This page collects the density of states near the Fermi level and Fermi velocity of 10 crystals of three elements, as calculated with LDA in VASP. Structures were not relaxed in these runs but taken from a prior relaxation with PBE. The mean atomic mass is not a calculated result. It follows directly from the chemical formula.

| crystal | DOS within 0.2 eV of the Fermi level (states/eV per atom) | mean Fermi velocity (×10⁵ m/s) | mean atomic mass (u) |
|---|---|---|---|
| TiFe2Mo (P4/mmm) | 1.009 | 2.699 | 63.88 |
| TaWN2 (P3m1) | 0.759 | 2.722 | 98.20 |
| Ti2ZnPt (P4mm) | 0.642 | 3.141 | 89.05 |
| TiCrN2 (P4/mmm) | 0.541 | 3.967 | 31.97 |
| HfMoN2 (P-6m2) | 0.446 | 4.564 | 75.61 |
| ZrTiC2 (P4/mmm) | 0.162 | 4.935 | 40.78 |
| Pd2TeSe (P-6m2) | 0.556 | 4.974 | 104.85 |
| Na2CdPb (F-43m) | 0.230 | 6.830 | 91.40 |
| NbWMo2 (Cmm2) | 0.485 | 6.921 | 117.16 |
| HfNbN2 (P4/mmm) | 0.456 | 7.963 | 74.85 |

Crystals with a higher Fermi velocity mostly show a lower density of states near the Fermi level, with some exceptions. Comparing NbWMo2 and ZrTiC2 shows an exception. The Fermi velocity is higher for NbWMo2 (6.921 ×10⁵ m/s) than for ZrTiC2 (4.935 ×10⁵ m/s). The density of states near the Fermi level, however, is higher for NbWMo2 (0.485 states/eV per atom) than for ZrTiC2 (0.162 states/eV per atom). Likewise, Pd2TeSe and HfMoN2 do not follow the trend. The Fermi velocity of Pd2TeSe is higher, at 4.974 ×10⁵ m/s against 4.564 ×10⁵ m/s for HfMoN2, yet the density of states near the Fermi level of Pd2TeSe, 0.556 states/eV per atom, is higher than that of HfMoN2, 0.446 states/eV per atom. The mean Fermi velocity is 3.685 ×10⁵ m/s for the 4 crystals that contain titanium and 5.662 ×10⁵ m/s for all the others.